Using SIESTA 5.4.2 with vdW-DF-C09, the formation energy, band gap and mean nearest-neighbour distance were calculated for 7 crystals that contain calcium, and the table below gives the values. The mean atomic mass in the table is not a result of the calculations but follows from the formula.

| crystal | formation energy (eV/atom) | mean atomic mass (u) | band gap (eV) | mean nearest-neighbour distance (Å) |
|---|---|---|---|---|
| Ca3PbSe4 (Pm-3m) | -1.8076 | 80.4 | 1.187 | 2.98 |
| CaSi2 (CdI2 type) | -0.4648 | 32.1 | 0.000 | 2.61 |
| Ca3SbAs (Pm-3m) | -0.9892 | 63.4 | 0.473 | 2.93 |
| CaTiSnPbO6 (F-43m) | -2.4466 | 51.0 | 2.992 | 2.13 |
| CaZrSnPbO6 (F-43m) | -2.4931 | 55.3 | 3.124 | 2.22 |
| Ca2TiSnO6 (P4/mmm) | -2.8715 | 34.3 | 3.009 | 2.11 |
| CaSn3Se4 (Pm-3m) | -0.9616 | 89.0 | 0.000 | 3.00 |

The 3 crystals that contain oxygen have a mean band gap of 3.042 eV, the others one of 0.415 eV. In most cases, a crystal with a larger band gap has a lower formation energy. Compared with Ca2TiSnO6, CaZrSnPbO6 has the larger band gap (3.124 eV against 3.009 eV). Even so, its formation energy is higher: -2.4931 eV/atom against -2.8715 eV/atom.